A comparison of density of states near the Fermi level, Fermi velocity, density and lattice parameter a across crystals with the fcc structure

Calculations with MS2, performed in VASP, provide the density of states near the Fermi level, Fermi velocity, density and lattice parameter a of the 15 crystals with the fcc structure gathered in the following table.

| crystal | DOS within 0.2 eV of the Fermi level (states/eV per atom) | mean Fermi velocity (×10⁵ m/s) | density (g/cm³) | a (Å) |
|---|---|---|---|---|
| Ni | 1.15 | 3.637 | 9.402 | 3.46 |
| Cu | 0.29 | 11.076 | 9.484 | 3.54 |
| Ru | 1.01 | 7.103 | 12.651 | 3.76 |
| Ir | 0.87 | 8.113 | 22.872 | 3.82 |
| Tc | 1.02 | 7.111 | 11.476 | 3.84 |
| Re | 0.81 | 7.564 | 21.299 | 3.87 |
| Pd | 1.93 | 3.085 | 12.093 | 3.88 |
| Pt | 1.71 | 4.413 | 21.762 | 3.90 |
| Al | 0.38 | 15.070 | 2.774 | 4.01 |
| Au | 0.28 | 13.521 | 19.377 | 4.07 |
| Ti | 1.57 | 3.438 | 4.624 | 4.10 |
| Zr | 1.44 | 4.892 | 6.605 | 4.51 |
| Sb | 0.67 | 14.580 | 7.823 | 4.69 |
| Pb | 0.49 | 14.492 | 11.530 | 4.92 |
| La | 1.77 | 4.379 | 6.537 | 5.21 |

The Fermi velocity and the density of states near the Fermi level broadly move in opposite directions: where the Fermi velocity is higher, the density of states near the Fermi level is usually lower. An example of an exception is provided by Sb and Cu. The Fermi velocity is higher for Sb (14.580 ×10⁵ m/s) than for Cu (11.076 ×10⁵ m/s), but the density of states near the Fermi level is higher for Sb, at 0.67 states/eV per atom against 0.29 states/eV per atom.